Here we collect maximum gap near the Fermi level and maximum atomic spin moment of 9 point defects in crystals that contain oxygen, each value calculated with r2SCAN+rVV10 using VASP.

| crystal | crystal structure | defect | max. gap near the Fermi level (eV) | max. spin moment of an atom (μB) |
|---|---|---|---|---|
| BaO2 | I4/mmm | 10% Cl | 1.11 | 0.6 |
| HgO | P3_221 | Ni-doped, cell of 24 atoms | 0.73 | 1.6 |
| CaSb2O6 | P-31m | 16.7% N | 1.82 | 0.6 |
| CrO3 | Ama2 | 16.7% N | 0.86 | 0.7 |
| LiAlO2 | R-3m | Cd-doped, cell of 64 atoms | 5.40 | 0.3 |
| ZrO2 | P4_2/nmc | Sc-doped, cell of 24 atoms | 4.38 | 0.1 |
| MgH2O2 | P-3m1 | Mg vacancy, cell of 44 atoms | 4.90 | 0.2 |
| CeO2 | fluorite | P-doped, cell of 24 atoms | 0.96 | 0.3 |
| MoO3 | P2_1/m | Bi-doped, cell of 32 atoms | 1.24 | 0.8 |

Cd-doped LiAlO2 has the largest maximum gap near the Fermi level in the table, at 5.40 eV, and Ni-doped HgO the smallest, at 0.73 eV. We see a general tendency for a larger maximum gap near the Fermi level to go with a smaller maximum atomic spin moment. Compare CaSb2O6 with 16.7% N with P-doped CeO2: the maximum gap near the Fermi level of CaSb2O6 with 16.7% N is larger (1.82 eV against 0.96 eV), and still its maximum atomic spin moment is larger, at 0.6 μB against 0.3 μB.